## Calculated values for crystals that contain niobium: transverse speed of sound, Young's modulus, longitudinal speed of sound and mean nearest-neighbour distance

For 10 crystals that contain niobium, the transverse speed of sound, Young's modulus, longitudinal speed of sound and mean nearest-neighbour distance were computed with SevenNet 0.13.0 using SevenNet-0+D3(BJ). The values are collected in the table below.

| crystal | structure | transverse speed of sound (km/s) | Young's modulus (GPa) | longitudinal speed of sound (km/s) | mean nearest-neighbour distance (Å) |
|---|---|---|---|---|---|
| TaNbGa2O8 | P2 | 3.26 | 195.45 | 6.44 | 1.9367 |
| KNbO3 | R3m | 2.58 | 82.93 | 6.03 | 2.0925 |
| TaNbP2 | Imm2 | 2.98 | 211.64 | 5.97 | 2.5032 |
| Ba2LaNbO6 | C2/m | 2.53 | 105.55 | 5.30 | 2.1994 |
| HfNbO4 | C2/m | 2.46 | 111.32 | 5.88 | 1.9770 |
| RbK2Nb3O9 | P3m1 | 2.48 | 81.88 | 5.74 | 2.0948 |
| MgNb2O6 | P2_12_12 | 3.26 | 138.76 | 6.51 | 1.9378 |
| MgNb2O6 | P2_1/c | 3.46 | 152.78 | 6.58 | 1.9297 |
| Y2TaNbO8 | P2 | 3.13 | 165.27 | 5.93 | 1.9867 |
| Nb4Cu2O11 | C2/m | 1.73 | 39.40 | 4.49 | 1.8990 |

Ordering the crystals by longitudinal speed of sound does not bring any clear order into their values of mean nearest-neighbour distance. Similar as they are in longitudinal speed of sound (5.97 km/s for TaNbP2, 5.93 km/s for Y2TaNbO8), these two crystals are far apart in mean nearest-neighbour distance (2.5032 Å and 1.9867 Å).